# Maximum gap near the Fermi level and maximum atomic spin moment of point defects in crystals that contain barium

This entry holds the maximum gap near the Fermi level and maximum atomic spin moment of 8 point defects in crystals that contain barium, as calculated with HSE06@PBE in GPAW. The structures used here come from earlier relaxations with r2SCAN.

```
crystal,crystal structure,defect,max. gap near the Fermi level (eV),max. spin moment of an atom (μB)
Ba2TlPCl2,P-6m2,"Tl-on-Ba antisite, cell of 24 atoms",0.5,0.059
BaSi6N8,Imm2,12.5% C,2.5,0.184
BaC2S2N2,C2/c,"N vacancy, cell of 27 atoms",2.4,0.200
BaSrO2,P-6m2,"P-doped, cell of 36 atoms",1.5,0.229
BaI2,P-62m,"I interstitial, cell of 28 atoms",2.5,0.233
BaZr2SnO6,Pmm2,"Au-doped, cell of 40 atoms",2.2,0.239
BaBr2,Pnma,"Se-doped, cell of 24 atoms",2.8,0.345
BaClF,P4/nmm,25% O,3.7,0.468
```

There is a tendency for maximum gap near the Fermi level and maximum atomic spin moment to go up together, with some exceptions. The tendency does not hold for BaSi6N8 with 12.5% C and Au-doped BaZr2SnO6. Although BaSi6N8 with 12.5% C has the larger maximum gap near the Fermi level, 2.5 eV compared with 2.2 eV, its maximum atomic spin moment of 0.184 μB is smaller than the 0.239 μB of Au-doped BaZr2SnO6. Of all entries, BaClF with 25% O shows the largest maximum gap near the Fermi level (3.7 eV) and the Tl-on-Ba antisite in Ba2TlPCl2 the smallest (0.5 eV).